For 17 crystals that contain caesium, the formation energy and volume per atom were calculated with r2SCAN, using VASP 6.6.1, and are collected in the table below. The mean atomic mass is not a result of the calculations. It follows directly from the chemical formula.

| crystal | formation energy (eV/atom) | mean atomic mass (u) | volume per atom (Å³) |
|---|---|---|---|
| CsLaGe2O6 (P4/mmm) | -2.177 | 51 | 12.0 |
| CsRbZrF6 (P-3m1) | -3.698 | 47 | 18.4 |
| CsCdAs3O6 (R3) | -1.401 | 51 | 20.1 |
| CsGeF3 (R3c) | -2.636 | 53 | 21.5 |
| CsReO4 (I4_1/amd) | -1.977 | 64 | 21.5 |
| CsK3F4 (Pm-3m) | -2.870 | 41 | 21.5 |
| CsSnF3 (R3c) | -2.682 | 62 | 22.8 |
| Cs2SiCl6 (Fm-3m) | -1.793 | 56 | 30.1 |
| CsAg2Cl3 (Cmcm) | -1.155 | 76 | 30.9 |
| CsYBr2Cl2 (R3m) | -2.307 | 75 | 34.5 |
| Cs2SnBr3Cl3 (R3m) | -1.674 | 81 | 34.5 |
| Cs2ZnPbBr6 (P4/mmm) | -1.533 | 102 | 36.2 |
| CsHgIBr2 (P4/mmm) | -1.185 | 124 | 38.0 |
| Cs2TiI3Br3 (R3m) | -1.681 | 104 | 40.1 |
| Cs2YAgI6 (P4/mmm) | -1.548 | 122 | 45.7 |
| Cs2TeI6 (Fm-3m) | -1.112 | 128 | 46.8 |
| Cs3AuS (P6_3/mmc) | -0.726 | 126 | 51.3 |

There is a general trend in the table. When the volume per atom is larger, the mean atomic mass is in most cases higher as well. Not every pair follows the tendency. CsK3F4 has the larger volume per atom (21.5 Å³, compared with 12.0 Å³ for CsLaGe2O6), yet its mean atomic mass is lower (41 u, compared with 51 u). The comparison of Cs2SiCl6 with CsReO4 shows the same kind of departure. Although Cs2SiCl6 has a larger volume per atom than CsReO4 (30.1 Å³ versus 21.5 Å³), its mean atomic mass is lower, 56 u as opposed to 64 u. The 3 crystals that contain oxygen have a mean volume per atom of 17.9 Å³. For the others, the mean is 33.7 Å³.